**Debye temperature and elastic constant C11 of crystals with the cubic perovskite structure**

For 8 crystals with the cubic perovskite structure, the Debye temperature and elastic constant C11 were calculated at the LDA level in CP2K. The results are tabulated below.

| crystal | elastic Debye temperature (K) | C11 (GPa) |
|---|---|---|
| YAlO3 | 828 | 428.3 |
| YTiO3 | 543 | 421.0 |
| AlInO3 | 604 | 313.9 |
| AlGaO3 | 609 | 300.9 |
| RbAsO3 | 650 | 266.4 |
| KBiO3 | 442 | 252.6 |
| RbBiO3 | 418 | 237.4 |
| CsBiO3 | 375 | 198.9 |

In most cases, the crystals with the higher elastic constant C11 also showed the higher Debye temperature. The trend did not hold for YTiO3 compared with RbAsO3. Although YTiO3 had the higher elastic constant C11 (421.0 GPa versus 266.4 GPa), its Debye temperature (543 K) was lower than that of RbAsO3 (650 K).